Sheets that contain hafnium: work function, layer spacing and band gap

The table below lists the work function, layer spacing and band gap of 7 sheets that contain hafnium. All values were calculated with LDA in SIESTA 5.4.2.

| crystal | form | work function (eV) | layer spacing (Å) | band gap (eV) |
|---|---|---|---|---|
| HfTe5 | 2 layers | 4.85 | 7.1127 | 0.0 |
| HfTeSe | 4 layers | 5.02 | 6.2057 | 0.0 |
| HfTe2 | 5 layers | 5.03 | 6.5291 | 0.0 |
| HfTiTe2Se2 | 2 layers | 5.19 | 6.3011 | 0.0 |
| HfTaSe4 | 3 layers | 5.23 | 6.0193 | 0.0 |
| Hf3SnSe8 | 2 layers | 5.93 | 5.9932 | 0.0 |
| HfSnSe2S2 | 2 layers | 6.07 | 5.8788 | 0.0 |

Crystals with a larger layer spacing tend to have a smaller work function. Compare HfTe2 with HfTeSe: although HfTe2 has the larger layer spacing, 6.5291 Å as opposed to 6.2057 Å, its work function (5.03 eV) is larger than that of HfTeSe (5.02 eV).

Splitting the table into the 4 crystals that contain tellurium and the rest gives mean layer spacing values of 6.5372 Å and 5.9638 Å. Of all crystals in the table, HfTe5 has the largest layer spacing, at 7.1127 Å, and HfSnSe2S2 the smallest, at 5.8788 Å.